## Calculated volume per atom, elastic constant C33 and elastic constant C13: crystals that contain bismuth

Calculated volume per atom, elastic constant C33 and elastic constant C13 of 12 crystals that contain bismuth are given below. Method: SevenNet-0. Program: SevenNet 0.13.0.

| crystal | structure | volume per atom (Å³) | C33 (GPa) | C13 (GPa) |
|---|---|---|---|---|
| NaBiTe2 | R-3m | 33.5 | 41.2 | 19 |
| Sr4Bi2O | I4/mmm | 32.2 | 57.5 | 25 |
| CuBiSe2 | R3m | 28.0 | 60.8 | 31 |
| KBiO2 | R-3m | 18.0 | 93.8 | 32 |
| FeSnBi2O6 | R3 | 14.0 | 96.8 | 47 |
| NiSnBi2O6 | R3 | 13.6 | 105.3 | 45 |
| LaFe2BiO6 | R3 | 12.7 | 133.7 | 51 |
| Fe2RuBiO6 | R3 | 12.1 | 141.1 | 84 |
| Ti3Nb3Bi2 | R32 | 19.1 | 146.7 | 99 |
| Sc2RuBiO6 | R3 | 12.7 | 154.4 | 105 |
| Sr2TaBiO6 | R-3 | 15.2 | 170.2 | 83 |
| CoRuBi2O6 | P4/mmm | 12.2 | 313.9 | 170 |

NaBiTe2 has the largest volume per atom in the table (33.5 Å³), Fe2RuBiO6 the smallest (12.1 Å³). In most cases, the higher the elastic constant C13, the smaller the volume per atom.

One exception: Ti3Nb3Bi2, with elastic constant C13 99 GPa, has a volume per atom of 19.1 Å³, while NiSnBi2O6, with elastic constant C13 45 GPa, has 13.6 Å³. So Ti3Nb3Bi2 has the higher elastic constant C13 but its volume per atom is larger. The mean volume per atom is 15.9 Å³ among the 9 crystals that contain oxygen and 26.9 Å³ among the others.